None of the numbers below were measured. The effective hole mass and band gap of these 11 crystals of space group R-3m that contain oxygen were calculated with PBE in SIESTA. These calculations start from structures that had already been relaxed with another method, PBEsol. Unlike the other properties, the mean atomic mass needs no calculation beyond simple arithmetic, since it comes straight from the formula.

```
crystal     hole mass (mₑ)  mean atomic mass (u)  band gap (eV)
YSb5O12              1.408                 49.43            3.1
ZrHfO4               0.706                 55.62            3.4
ZrTiO4               0.642                 33.85            1.6
HfSn3O8              1.469                 55.22            1.1
ZrGeO4               0.973                 37.98            1.7
ZrSiO4               0.922                 30.55            1.5
Li2TaCo3O8           2.597                 35.69            0.9
ScZn2Al3O8           1.345                 27.48            3.7
HfTi3O8              0.626                 37.51            1.4
Zn2Al3InO8           1.786                 32.47            2.9
Zr3HfO8              0.709                 48.35            3.4
```

Sorting the crystals by effective hole mass does not bring any clear order to their band gaps. No crystal in the table exceeds the band gap of ScZn2Al3O8, at 3.7 eV, and none falls below that of Li2TaCo3O8, at 0.9 eV.